### Data brief: distance to the site's neighbours and maximum gap near the Fermi level of aluminium-doped crystals

Using the unnamed code, r2SCAN+D3(BJ) calculations were carried out for 11 aluminium-doped crystals. The table holds their calculated distance to the site's neighbours and maximum gap near the Fermi level.

| crystal | crystal structure | defect | mean distance to neighbours (Å) | max. gap near the Fermi level (eV) |
|---|---|---|---|---|
| CdTe | P3_121 | Al-doped, cell of 24 atoms | 2.71 | 0.6 |
| WSe2 | P6_3/mmc | Al-doped, cell of 24 atoms | 2.53 | 0.7 |
| BeCdHgSe3 | P3m1 | Al-doped, cell of 24 atoms | 2.50 | 0.4 |
| Ga3InSe4 | P3m1 | Al-doped, cell of 32 atoms | 2.44 | 1.3 |
| GaP | wurtzite | Al-doped, cell of 48 atoms | 2.35 | 1.8 |
| GaS | P6_3/mmc | Al-doped, cell of 32 atoms | 2.34 | 1.9 |
| SiS2 | Ibam | Al-doped, cell of 48 atoms | 2.24 | 3.0 |
| Mg3Zn2O5 | R-3m | Al-doped, cell of 70 atoms | 1.96 | 3.2 |
| YGaO3 | P6_3cm | Al-doped, cell of 30 atoms | 1.90 | 3.8 |
| ZnSn3O4 | I4mm | Al-doped, cell of 32 atoms | 1.81 | 1.3 |
| CaZnC2O6 | R-3 | Al-doped, cell of 40 atoms | 1.76 | 4.3 |

Crystals with a larger distance to the site's neighbours mostly had a smaller maximum gap near the Fermi level. Against this, Al-doped SiS2 had a larger distance to the site's neighbours than Al-doped ZnSn3O4 (2.24 Å and 1.81 Å), while its maximum gap near the Fermi level was larger (3.0 eV and 1.3 eV). The largest distance to the site's neighbours in the table belonged to Al-doped CdTe (2.71 Å), the smallest to Al-doped CaZnC2O6 (1.76 Å).